# Formation energies of crystals that contain silver, as calculated

What you see in the table are the formation energies of 15 crystals that contain silver, calculated with PBEsol using Quantum ESPRESSO. The mean atomic mass is just the formula's atomic masses averaged, so it is not an output of the calculations.

```
crystal    structure  mean atomic mass (u)  formation energy (eV/atom)
AgMo7           C2/m                    97                      0.2423
MgAg6P4        P-6m2                    72                      0.1176
TlAg3          Fm-3m                   132                      0.0959
Ag5As            R32                   102                      0.0601
Ag2Au2Pt        P2/c                   161                     −0.0335
CuAgSn2        P-3m1                   102                     −0.0353
Al3Cu2Ag          C2                    53                     −0.0664
Cd4AgRh       I4/mmm                   110                     −0.0743
NiAgPdSn        Amm2                    98                     −0.2103
Ag3BO3           R32                    55                     −0.8473
LiAgBi2O6        R32                    63                     −0.8734
LiAg2F4       spinel                    43                     −1.4754
La3AgSiS7       P6_3                    65                     −1.6760
K2AgF3         P-3m1                    41                     −2.0835
KY2AgO4         C2/m                    49                     −2.5006
```

If you sort by mean atomic mass, the formation energy tends to climb along with it. It is a tendency, not a strict rule. Cd4AgRh and MgAg6P4 go against the trend. Cd4AgRh has the higher mean atomic mass of the two (110 u versus 72 u), but its formation energy of −0.0743 eV/atom is lower than the 0.1176 eV/atom we get for MgAg6P4. There is a further exception when you compare Ag2Au2Pt with AgMo7. The mean atomic mass of Ag2Au2Pt is higher (161 u versus 97 u). Its formation energy is nevertheless lower, −0.0335 eV/atom against 0.2423 eV/atom for AgMo7.